Calculations with PBE in VASP give the volume per atom and density of the 13 crystals that contain hydrogen listed below. The mean atomic mass in the table follows from the formula alone and needs no calculation.

| crystal | mean atomic mass (u) | volume per atom (Å³) | density (g/cm³) |
|---|---|---|---|
| RbAl4H5 (I4/mmm) | 20 | 17.4 | 1.9 |
| Pb4H (P6/mmm) | 166 | 32.3 | 8.5 |
| MgZrH4 (P6/mmm) | 20 | 12.5 | 2.6 |
| TlH (P6_3/mmc) | 103 | 21.3 | 8.0 |
| Zr3SbH (Pm-3m) | 79 | 17.8 | 7.4 |
| CuH2 (P4bm) | 22 | 9.5 | 3.8 |
| Be2H3 (P1) | 4 | 7.7 | 0.9 |
| GaH (CsCl type) | 35 | 12.6 | 4.7 |
| Mo3H (P6_322) | 72 | 12.6 | 9.5 |
| GaH2 (fluorite) | 24 | 9.3 | 4.3 |
| ScH3 (P6_3/mmc) | 12 | 7.5 | 2.7 |
| Mo2H5 (F-43m) | 28 | 7.0 | 6.6 |
| SmH3 (Cu3Au type) | 38 | 9.9 | 6.4 |

Pb4H has the largest volume per atom in the table, 32.3 Å³, and Mo2H5 has the smallest, at 7.0 Å³. As a rule, though not without exceptions, a larger volume per atom goes with a higher mean atomic mass in this table. RbAl4H5 and SmH3 go against the tendency. With 17.4 Å³ against 9.9 Å³, the volume per atom of RbAl4H5 is larger, while its mean atomic mass, 20 u, is lower than that of SmH3, 38 u.